### Computed maximum atomic spin moment and density of states near the Fermi level for point defects in crystals that contain molybdenum

Below, 7 point defects in crystals that contain molybdenum with their maximum atomic spin moment and density of states near the Fermi level, each value calculated at the r2SCAN+rVV10 level in the unnamed plane-wave code.

```
crystal     crystal structure                      defect  max. spin moment of an atom (μB)  DOS within 0.4 eV of the Fermi level (states/eV per atom)
NbMoN2                  P-6m2  Mn-doped, cell of 36 atoms                               3.9                                                      0.361
MoN                   WC type  Cr-doped, cell of 36 atoms                               2.7                                                      0.520
V2Mo2Te7Se               P3m1                      25% Fe                               2.6                                                      0.306
MoP                   WC type  Fe-doped, cell of 36 atoms                               2.3                                                      0.382
VMoN2                P6_3/mmc  Co-doped, cell of 32 atoms                               2.3                                                      0.341
VReMo2Te8                Pmm2                    6.25% Br                               1.3                                                      0.321
Co3Mo                P6_3/mmc  Ru-doped, cell of 24 atoms                               1.0                                                      0.691
```

- Knowing the density of states near the Fermi level of a crystal here tells you little about its maximum atomic spin moment.
- Mean density of states near the Fermi level: 0.323 states/eV per atom for the 3 crystals that contain vanadium, 0.488 states/eV per atom for the remaining ones.
- Of all entries, Ru-doped Co3Mo has the highest density of states near the Fermi level, at 0.691 states/eV per atom. V2Mo2Te7Se with 25% Fe has the lowest, at 0.306 states/eV per atom.